Computed density, formation energy and mean nearest-neighbour distance for crystals that contain scandium

For this sheet I ran SevenNet-0 calculations in SevenNet on 14 crystals that contain scandium. The table gives the resulting density, formation energy and mean nearest-neighbour distance. I obtained the mean atomic mass from the formula of each crystal, not from the calculations.

| crystal | structure | mean atomic mass (u) | density (g/cm³) | formation energy (eV/atom) | mean nearest-neighbour distance (Å) |
|---|---|---|---|---|---|
| YScInN3 | I4mm | 48.5 | 6.073 | -1.123 | 2.30 |
| ScAlCdAg | F-43m | 73.1 | 6.291 | -0.249 | 2.93 |
| LaScAl2O6 | R32 | 33.4 | 5.281 | -3.232 | 1.98 |
| YScAlN3 | P3m1 | 33.8 | 4.839 | -1.501 | 2.23 |
| Ba2ScNbO6 | P4/mmm | 50.9 | 5.801 | -3.068 | 2.20 |
| CuScO2 | R3m | 35.1 | 4.384 | -2.021 | 2.00 |
| ScInN2 | P3m1 | 46.9 | 5.106 | -0.833 | 2.13 |
| Sc2AlGa2N5 | R3m | 32.6 | 5.373 | -1.030 | 2.14 |
| ScAlCu2O4 | P2/m | 32.9 | 4.694 | -2.217 | 1.89 |
| ScAuO3 | C2/c | 58.0 | 7.264 | -1.760 | 2.04 |
| Sc3GaO6 | R32 | 30.1 | 4.346 | -3.120 | 2.05 |
| ScAlN2 | Cm | 25.0 | 4.083 | -1.504 | 2.06 |
| Sc2Ga2InN5 | Imm2 | 41.4 | 6.163 | -0.732 | 2.18 |
| YScO3 | R3c | 36.4 | 4.555 | -3.568 | 2.11 |

Crystals with a higher mean atomic mass mostly have a higher density as well. The tendency does not hold for YScO3 and Sc2AlGa2N5: although the mean atomic mass of YScO3 (36.4 u) is higher than that of Sc2AlGa2N5 (32.6 u), the density of YScO3 (4.555 g/cm³) is lower than that of Sc2AlGa2N5 (5.373 g/cm³).

Density is mean atomic mass over volume per atom. The mean mass is higher for YScO3, but its volume per atom of 13.3 Å³ exceeds the 10.1 Å³ of Sc2AlGa2N5 by enough to make YScO3 less dense. The density is highest for ScAuO3, with 7.264 g/cm³, and lowest for ScAlN2, with 4.083 g/cm³.

I cannot tell from these calculations whether every crystal here can actually be made. Some of them are known only on paper.